# Calculated minimum direct gaps for crystals that contain arsenic

The following minimum direct gaps of 11 crystals that contain arsenic were calculated with GPAW 26.7.0 at the GLLB-SC level. Before these calculations, all structures had been relaxed with PBEsol. Mean atomic masses are taken from the formulas, not from the calculations.

```
crystal,minimum direct gap (eV),mean atomic mass (u)
KAsF6 (R-3),8.818,29
SrAs2O6 (P-31m),6.357,37
AlAs (zinc blende),3.299,51
KSr2AsI2 (P-6m2),2.754,91
Al3AsP2 (Imm2),2.682,36
Al4GaAs5 (Imm2),2.528,55
Al3In5AsP7 (Cm),2.327,59
Ga3AsP2 (I-4m2),2.276,58
PbAsO3 (Fm-3m),1.872,66
Al2InAs3 (P3m1),1.758,66
AlGa3In2As6 (P31m),0.481,76
```

Among these crystals, the largest minimum direct gap belongs to KAsF6 and the smallest minimum direct gap to AlGa3In2As6. Where the mean atomic mass is higher, the minimum direct gap is mostly smaller.

Compare KSr2AsI2 with Ga3AsP2: the mean atomic mass is 91 u against 58 u, while the minimum direct gap is 2.754 eV against 2.276 eV, so the minimum direct gap of KSr2AsI2 is larger despite its higher mean atomic mass. The same deviation occurs for AlAs and Al3AsP2. With a mean atomic mass of 51 u against 36 u, AlAs has the higher mean atomic mass, while its minimum direct gap (3.299 eV) is larger than that of Al3AsP2 (2.682 eV). The mean minimum direct gap is 1.522 eV for the 3 crystals that contain indium and 3.823 eV for all others.